Computed minimum direct gap, ionisation energy, electron affinity and surface energy for films that contain copper

The 10 films that contain copper in the table below were calculated with PBEsol in VASP, and for each we give the minimum direct gap, ionisation energy, electron affinity and surface energy.

| crystal | crystal structure | film | minimum direct gap (eV) | ionisation energy (eV) | electron affinity (eV) | surface energy (J/m²) |
|---|---|---|---|---|---|---|
| Li2AlCuAs2(11-20) | R3m | 4.1 Å | 1.1 | 3.89 | 2.8 | 0.5 |
| Na3Cu2F5(110) | I4/mmm | 9.5 Å | 0.6 | 4.04 | 3.4 | 0.1 |
| KCuS2(100) | Cmcm | 5.4 Å | 1.0 | 4.50 | 3.6 | 0.2 |
| CuI(110) | zinc blende | 6.3 Å | 1.4 | 4.88 | 4.0 | 0.1 |
| CuAsS(010) | Pnma | 5.6 Å | 0.9 | 4.95 | 4.1 | 0.5 |
| InCuSe2(110) | I-42d | 8.1 Å | 0.7 | 5.05 | 4.4 | 0.4 |
| Cu2GeS3(010) | Cc | 11.1 Å | 0.5 | 5.06 | 4.6 | 0.5 |
| TiCdCu2S4(100) | I-42m | 5.4 Å | 1.5 | 6.00 | 4.7 | 0.7 |
| GaCu2BS4(100) | I-4 | 5.1 Å | 1.3 | 5.61 | 4.7 | 0.9 |
| GaInCu2O4(10-10) | P-3m1 | 10.9 Å | 0.8 | 5.13 | 4.7 | 0.6 |

- Crystals with a higher ionisation energy mostly show a higher surface energy too, although not every pair need follow this.
- One departure concerns CuI(110) and Li2AlCuAs2(11-20). With 4.88 eV, CuI(110) has a higher ionisation energy than Li2AlCuAs2(11-20) with 3.89 eV, but its surface energy is lower: 0.1 J/m² compared with 0.5 J/m².
- With a nearly equal ionisation energy (4.88 eV versus 4.95 eV), CuI(110) and CuAsS(010) still have a markedly different surface energy, 0.1 J/m² versus 0.5 J/m².